This table gives calculated mean nearest-neighbour distance, shear modulus, formation energy and bulk modulus for 16 crystals of space group Pmma. The calculations used PET-OMat-S and were run in UPET.

```
crystal  mean nearest-neighbour distance (Å)  shear modulus (GPa)  formation energy (eV/atom)  bulk modulus (GPa)
VWN2                                  2.1321               229.67                      -0.688              339.45
TaNbN2                                2.2194               177.57                      -1.089              337.55
TaNbCN                                2.2214               148.53                      -0.816              306.14
ZrWN2                                 2.2330               157.42                      -0.816              284.03
RuW                                   2.7149                76.82                       0.071              281.78
TiCo4W                                2.4598               116.15                      -0.139              211.07
CoNiP2                                2.2953                71.53                      -0.460              176.08
FeNi2Pt                               2.5013                92.75                      -0.152              172.97
Fe3Co                                 2.4594                89.15                      -0.037              155.55
ZrTaCu2                               2.5933                37.98                       0.031              141.78
ZrHfCu2                               2.6550                35.14                      -0.139              120.28
InNi2Sb                               2.5843                37.68                      -0.187              103.79
MnCo2Ni                               2.4710                92.50                       0.009               94.95
ThErAu2                               3.0283                16.87                      -0.769               89.17
SiSn                                  2.5395                29.60                       0.160               52.18
SrGaSi                                2.7118                33.83                      -0.432               48.29
```

At 3.0283 Å, ThErAu2 has the largest mean nearest-neighbour distance in the table, and VWN2, at 2.1321 Å, has the smallest. Crystals with a larger mean nearest-neighbour distance generally have a lower shear modulus. Compared with SiSn, RuW has a larger mean nearest-neighbour distance (2.7149 Å versus 2.5395 Å) but a higher shear modulus (76.82 GPa versus 29.60 GPa), contrary to the general pattern.